Crystals that contain silver: mean nearest-neighbour distance and density

Below are mean nearest-neighbour distance and density of 15 crystals that contain silver, calculated with PET-OMat-S+D3(BJ) using UPET. Unlike the other columns, the mean atomic mass needs no calculation beyond the formula.

| crystal | mean nearest-neighbour distance (Å) | mean atomic mass (u) | density (g/cm³) |
|---|---|---|---|
| Rb2ScAgBr6 (Fm-3m) | 2.90 | 80.32 | 4.14 |
| CsMgAgSe2 (P-4m2) | 2.89 | 84.61 | 4.59 |
| Ag2SnBr6 (Fm-3m) | 2.82 | 90.43 | 5.12 |
| InAgHg2Te4 (I-42m) | 2.79 | 141.78 | 6.86 |
| Ca3Ag3As2P (P3) | 2.77 | 69.41 | 5.71 |
| Ba2AgSi3 (Fddd) | 2.75 | 77.80 | 4.98 |
| YAgSe2 (P2_12_12_1) | 2.72 | 88.68 | 6.18 |
| AgSbSe2 (P3m1) | 2.63 | 96.89 | 5.45 |
| BaAg2GeS4 (I-42m) | 2.44 | 69.24 | 4.97 |
| CuAg2AsSe4 (I-4) | 2.44 | 83.76 | 5.82 |
| AlAgCl4 (C2/m) | 2.39 | 46.11 | 3.41 |
| AlAgS2 (R-3m) | 2.36 | 49.74 | 4.29 |
| Ag4WO4 (I4/mmm) | 2.11 | 75.48 | 8.83 |
| AlAgO2 (P6_3/mmc) | 1.97 | 41.71 | 6.27 |
| CoAgO2 (R-3m) | 1.96 | 49.70 | 7.58 |

On the whole, mean atomic mass follows mean nearest-neighbour distance: where the mean nearest-neighbour distance is larger, the mean atomic mass tends to be higher. The trend does not hold for Rb2ScAgBr6 and AgSbSe2. Although the mean nearest-neighbour distance of Rb2ScAgBr6 is larger (2.90 Å versus 2.63 Å), its mean atomic mass is lower (80.32 u versus 96.89 u).

At the top of the range in mean nearest-neighbour distance stands Rb2ScAgBr6 with 2.90 Å. At the bottom stands CoAgO2 with 1.96 Å. Ag2SnBr6 and InAgHg2Te4 have nearly the same mean nearest-neighbour distance, 2.82 Å and 2.79 Å, but clearly different mean atomic masses, 90.43 u and 141.78 u.